### Table: distance to the site's neighbours and substitution energy for aluminium-doped crystals that contain sulfur

We calculate distance to the site's neighbours and substitution energy for 12 aluminium-doped crystals that contain sulfur with r2SCAN+D3(BJ), using VASP, and list them below.

\begin{tabular}{lrrrr}
\hline
crystal & crystal structure & defect & mean distance to neighbours (Å) & substitution energy (eV) \\
\hline
HfTiSe2S2 & P2/m & Al-doped, cell of 24 atoms & 2.483 & 2.1 \\
HfSeS & P3m1 & Al-doped, cell of 24 atoms & 2.512 & 3.3 \\
Sn2SeS3 & P3m1 & Al-doped, cell of 24 atoms & 2.467 & -0.4 \\
ZrSnSe3S & P3m1 & Al-doped, cell of 24 atoms & 2.584 & -0.4 \\
Mo4Se7S & P3m1 & Al-doped, cell of 36 atoms & 2.553 & 2.8 \\
PtSnSe2S2 & P2/m & Al-doped, cell of 24 atoms & 2.522 & -0.8 \\
VMoS4 & P-6m2 & Al-doped, cell of 24 atoms & 2.395 & 2.4 \\
ZrSnS4 & P3m1 & Al-doped, cell of 24 atoms & 2.456 & -0.3 \\
VSnSe2S2 & P-3m1 & Al-doped, cell of 24 atoms & 2.422 & -1.2 \\
NbMo3S8 & Pmm2 & Al-doped, cell of 24 atoms & 2.417 & 3.1 \\
Zn3In2S6 & P3m1 & Al-doped, cell of 33 atoms & 2.281 & 0.8 \\
TiS2 & CdI2 type & Al-doped, cell of 27 atoms & 2.396 & 2.2 \\
\hline
\end{tabular}

The substitution energy ranges from −1.2 eV for Al-doped VSnSe2S2 to 3.3 eV for Al-doped HfSeS. The distance to the site's neighbours and the substitution energy show no clear relation here. Compare Al-doped VSnSe2S2 and Al-doped NbMo3S8. Their distances to the site's neighbours nearly match at 2.422 Å and 2.417 Å, while their substitution energies stand clearly apart at −1.2 eV and 3.1 eV. Each defect is neutral. Atoms removed or added are exchanged with the pure elements.